Computed maximum atomic spin moment and maximum gap near the Fermi level for point defects in crystals that contain sodium

The following table holds calculated maximum atomic spin moment and maximum gap near the Fermi level for 10 point defects in crystals that contain sodium. The unnamed code was used with HSE06 for all of them. Before these calculations, all structures were relaxed with PBE.

\begin{tabular}{lrrrr}
\hline
crystal & crystal structure & defect & max. spin moment of an atom (μB) & max. gap near the Fermi level (eV) \\
\hline
Na4Li2MnCl8 & I4/mmm & Se-doped, cell of 30 atoms & 4.5 & 4.7 \\
NaSrIn3P4 & P-43m & Pt-doped, cell of 36 atoms & 0.2 & 0.7 \\
Ba2NaCu2AgO4 & P-1 & Pb-doped, cell of 30 atoms & 0.1 & 1.3 \\
Na2TaNbO6 & R3 & Na vacancy (site 2 of 2), cell of 39 atoms & 0.1 & 3.7 \\
NaMnO2 & P2/c & Zn-doped, cell of 32 atoms & 3.3 & 1.6 \\
Na2LiRh3O6 & C2/m & F-doped, cell of 36 atoms & 0.5 & 1.7 \\
Na2FeO4 & Cmcm & 8.33\% Mg & 1.5 & 1.8 \\
KNaH2S2 & Pm & H vacancy (site 2 of 2), cell of 35 atoms & 0.7 & 2.5 \\
NaCo5O3F5 & Cm & Co vacancy (next to 4 F and 2 O), cell of 27 atoms & 3.0 & 0.7 \\
NaLiBrCl & R3m & Te-doped, −1.5\% biaxial strain in the (0001) plane, cell of 28 atoms & 0.4 & 3.6 \\
\hline
\end{tabular}

For these crystals, knowing the maximum gap near the Fermi level does not help to guess the maximum atomic spin moment. Split the table into two groups. The 3 crystals that contain lithium have a mean maximum gap near the Fermi level of 3.3 eV. The rest have a mean of 1.8 eV.